# Summary of ionisation energy, electron affinity and minimum direct gap in films with (101) faces

Using GPAW with PBE, we computed ionisation energy, electron affinity and minimum direct gap for 11 films with (101) faces. The values follow. Prior to these runs, each structure was relaxed with PBEsol.

| crystal | crystal structure | film | ionisation energy (eV) | electron affinity (eV) | minimum direct gap (eV) |
|---|---|---|---|---|---|
| PtS(101) | P4_2/mmc | 12.1 Å | 5.27 | 4.86 | 0.479 |
| InTe(101) | I4/mcm | 5.4 Å | 4.62 | 4.06 | 0.555 |
| GaTlTe2(101) | I4/mcm | 10.5 Å | 4.62 | 4.11 | 0.933 |
| NaInTe2(101) | I4/mcm | 8.1 Å | 4.93 | 3.82 | 1.190 |
| Bi2SeO2(101) | I4/mmm | 11.1 Å | 4.34 | 2.98 | 1.464 |
| InTlSe2(101) | I4/mcm | 5.2 Å | 4.65 | 3.22 | 1.564 |
| In2CdSe4(101) | I-42m | 5.2 Å | 6.05 | 4.64 | 1.616 |
| TeO2(101) | P4_32_12 | 8.1 Å | 6.02 | 3.68 | 2.337 |
| TiO2(101) | I4_1/amd | 10.5 Å | 7.49 | 4.93 | 3.028 |
| HfGeO4(101) | I4_1/a | 8.8 Å | 6.19 | 2.86 | 3.422 |
| HfO2(101) | P4_2/nmc | 11.7 Å | 6.75 | 2.54 | 4.365 |

The largest minimum direct gap belongs to HfO2(101) (4.365 eV), the smallest to PtS(101) (0.479 eV). Crystals whose minimum direct gap is larger tend to have a higher ionisation energy as well. Compared with PtS(101), Bi2SeO2(101) has a larger minimum direct gap (1.464 eV, 0.479 eV) and still a lower ionisation energy (4.34 eV, 5.27 eV). Averaged over the 5 crystals that contain oxygen, the minimum direct gap is 2.923 eV. For the rest it is 1.056 eV.